Crystals of space group Pmm2 that contain oxygen: maximum zone-centre phonon frequency without LO shift, bulk modulus and formation energy

This table contains maximum zone-centre phonon frequency without LO shift, bulk modulus and formation energy of 10 crystals of space group Pmm2 that contain oxygen. The values come from PBEsol calculations run in GPAW. Some of these crystals exist only on paper, and calculations of this kind cannot show whether all of them can be made.

```json
[
  {"crystal": "ScCuTeO", "max. phonon at Γ, no LO shift (cm⁻¹)": 439.9, "bulk modulus (GPa)": 81.96, "formation energy (eV/atom)": -1.41},
  {"crystal": "YAgSO", "max. phonon at Γ, no LO shift (cm⁻¹)": 379.8, "bulk modulus (GPa)": 77.01, "formation energy (eV/atom)": -1.68},
  {"crystal": "RbYTeO", "max. phonon at Γ, no LO shift (cm⁻¹)": 386.8, "bulk modulus (GPa)": 29.18, "formation energy (eV/atom)": -1.78},
  {"crystal": "NaYSO", "max. phonon at Γ, no LO shift (cm⁻¹)": 430.8, "bulk modulus (GPa)": 30.62, "formation energy (eV/atom)": -2.08},
  {"crystal": "ZrHfTeO3", "max. phonon at Γ, no LO shift (cm⁻¹)": 614.4, "bulk modulus (GPa)": 39.54, "formation energy (eV/atom)": -2.66},
  {"crystal": "CaTi2PbO6", "max. phonon at Γ, no LO shift (cm⁻¹)": 745.9, "bulk modulus (GPa)": 67.13, "formation energy (eV/atom)": -2.77},
  {"crystal": "SrTi2PbO6", "max. phonon at Γ, no LO shift (cm⁻¹)": 720.0, "bulk modulus (GPa)": 127.49, "formation energy (eV/atom)": -2.80},
  {"crystal": "BaZr2SnO6", "max. phonon at Γ, no LO shift (cm⁻¹)": 694.1, "bulk modulus (GPa)": 134.04, "formation energy (eV/atom)": -2.94},
  {"crystal": "BaZr2PbO6", "max. phonon at Γ, no LO shift (cm⁻¹)": 704.8, "bulk modulus (GPa)": 143.73, "formation energy (eV/atom)": -2.96},
  {"crystal": "BaHf2PbO6", "max. phonon at Γ, no LO shift (cm⁻¹)": 742.0, "bulk modulus (GPa)": 158.58, "formation energy (eV/atom)": -2.98}
]
```

- Of all entries, BaHf2PbO6 shows the highest bulk modulus (158.58 GPa) and RbYTeO the lowest (29.18 GPa).
- The data show a tendency for formation energy to decrease as bulk modulus increases: entries with a higher bulk modulus mostly have a lower formation energy.
- Compared with NaYSO, ScCuTeO has a higher bulk modulus (81.96 GPa against 30.62 GPa) but a higher formation energy (-1.41 eV/atom against -2.08 eV/atom), contrary to the tendency.
- Averaged over the 3 entries that contain barium, the bulk modulus is 145.45 GPa, compared with 64.70 GPa for the rest.